Here we compare 11 crystals that contain vanadium by their formation energy, Young's modulus, longitudinal speed of sound and bulk modulus. All values come from calculations with PET-OMat-S in UPET.

```
crystal	structure	formation energy (eV/atom)	Young's modulus (GPa)	longitudinal speed of sound (km/s)	bulk modulus (GPa)
VCu2	Immm	0.1180	150	5.40	160.46
NbV2In	Ama2	0.1151	84	4.83	139.01
VCo3NiMo	C2	-0.0411	224	5.99	210.46
VCoSn	half-Heusler	-0.1297	123	5.06	138.06
V2CrRh5	Imm2	-0.2969	259	5.79	208.62
Nb3VWC5	R3m	-0.3415	413	7.62	295.65
VW2Si6	Immm	-0.3690	361	7.04	198.72
MgVAsP	P-6m2	-0.4208	101	5.63	88.49
TaVAsP	Imm2	-0.6205	233	5.65	162.34
Ta2NbVN4	Pmm2	-1.1603	539	7.47	329.09
ZrVN2	Pmmn	-1.3511	332	7.83	244.06
```

Of all entries, VCu2 has the highest formation energy, at 0.1180 eV/atom, and ZrVN2 the lowest formation energy, at -1.3511 eV/atom. As a rule, the longitudinal speed of sound is lower where the formation energy is higher. VCo3NiMo runs against this tendency: its formation energy is higher than that of MgVAsP (-0.0411 eV/atom against -0.4208 eV/atom), yet its longitudinal speed of sound is higher (5.99 km/s against 5.63 km/s).